Below are the elastic constant C44, maximum zone-centre phonon frequency without LO shift and volume per atom of 17 crystals that contain arsenic. The calculations used PET-OMat-S as implemented in UPET. No calculation is needed for the mean atomic mass, since the formula determines it.

| crystal | C44 (GPa) | mean atomic mass (u) | max. phonon at Γ, no LO shift (cm⁻¹) | volume per atom (Å³) |
|---|---|---|---|---|
| In5SbAs4 (I-4m2) | 31.6 | 99.6 | 206.1 | 30.991 |
| Ga4InSb4As (R3m) | 22.9 | 95.6 | 211.5 | 30.085 |
| InAs (zinc blende) | 34.3 | 94.9 | 198.8 | 29.683 |
| Zn2AsI (P3m1) | 2.2 | 83.1 | 169.5 | 24.654 |
| Cd2AsCl (R-3m) | 4.3 | 83.8 | 148.0 | 24.674 |
| SrAs2C (R-3m) | 0.6 | 62.4 | 1073.5 | 34.990 |
| Rb4CuAsBr3 (P-6m2) | 0.9 | 80.0 | 396.4 | 43.825 |
| B4As2PN (R3m) | 78.2 | 29.8 | 952.8 | 11.477 |
| Al2B2AsN3 (P3m1) | 74.8 | 24.1 | 1053.3 | 10.449 |
| Ga2BAsP2 (I-4m2) | 62.5 | 47.9 | 622.0 | 18.289 |
| Ga3In4As7 (R3m) | 24.9 | 85.2 | 245.3 | 27.183 |
| NaAsSe2 (R-3m) | 21.5 | 64.0 | 215.4 | 23.699 |
| Al3Ga2SbAs4 (I-4m2) | 45.6 | 64.2 | 366.1 | 24.930 |
| Al4AsP3 (P3m1) | 37.5 | 34.5 | 446.7 | 21.511 |
| GdYAs2 (R-3m) | 58.2 | 99.0 | 180.7 | 25.240 |
| TaAs (I4_1md) | 98.7 | 127.9 | 254.0 | 17.638 |
| KEuAu2As2 (P-3m1) | 13.3 | 122.5 | 164.8 | 26.218 |

The elastic constant C44 ranges from 0.6 GPa for SrAs2C to 98.7 GPa for TaAs. The volume per atom and the elastic constant C44 tend to move in opposite directions: a larger volume per atom usually comes with a lower elastic constant C44. In5SbAs4 and Zn2AsI run counter to this tendency. The volume per atom of In5SbAs4 (30.991 Å³) exceeds that of Zn2AsI (24.654 Å³), whereas the elastic constant C44 of In5SbAs4 (31.6 GPa) is higher than that of Zn2AsI (2.2 GPa). The mean elastic constant C44 is 71.8 GPa among the 3 crystals that contain boron and 28.3 GPa among the rest. Cd2AsCl and Al3Ga2SbAs4 have nearly the same volume per atom, 24.674 Å³ and 24.930 Å³, but clearly different elastic constants C44: 4.3 GPa and 45.6 GPa.